# Calculated band gap and effective electron mass for crystals of four elements

I calculated the band gap and effective electron mass for 15 crystals of four elements with r2SCAN, using the unnamed code, and put the results in the table below.

| crystal | structure | band gap (eV) | electron mass (mₑ) |
|---|---|---|---|
| Zr2HfSnO8 | I-42m | 4.4 | 0.76 |
| Na2La2Si3O10 | I4/mmm | 3.4 | 1.24 |
| Y2ScAlO6 | P4/mmm | 2.9 | 0.51 |
| KScTi2O6 | Amm2 | 2.9 | 2.98 |
| CaMgCdO3 | C2/m | 2.2 | 0.35 |
| Na6AgAuO4 | Cmmm | 2.1 | 1.15 |
| YGaCO | P6_3mc | 1.9 | 0.63 |
| Al3Si5N9O | Pbcm | 1.9 | 0.35 |
| Al4SeC2S | I-4 | 1.9 | 0.32 |
| ScPb2SbO6 | Amm2 | 1.7 | 0.52 |
| Mg2Cd2TeSe3 | P3m1 | 1.5 | 0.16 |
| MgCd4Te4S | Cm | 1.4 | 0.13 |
| NaLiBi2O6 | R32 | 0.8 | 0.58 |
| RbCa2AsSe | I-4m2 | 0.7 | 0.30 |
| B3SbAsP | P3m1 | 0.6 | 0.32 |

Crystals with a larger band gap mostly have a larger effective electron mass as well, though not in every case. Al4SeC2S and NaLiBi2O6 go against it. The band gap of Al4SeC2S is larger than that of NaLiBi2O6 (1.9 eV and 0.8 eV), but the effective electron mass of Al4SeC2S is smaller: 0.32 mₑ compared with 0.58 mₑ.

The 10 crystals that contain oxygen have a mean band gap of 2.4 eV. The rest come to 1.2 eV. The band gap ranges from 0.6 eV for B3SbAsP up to 4.4 eV for Zr2HfSnO8.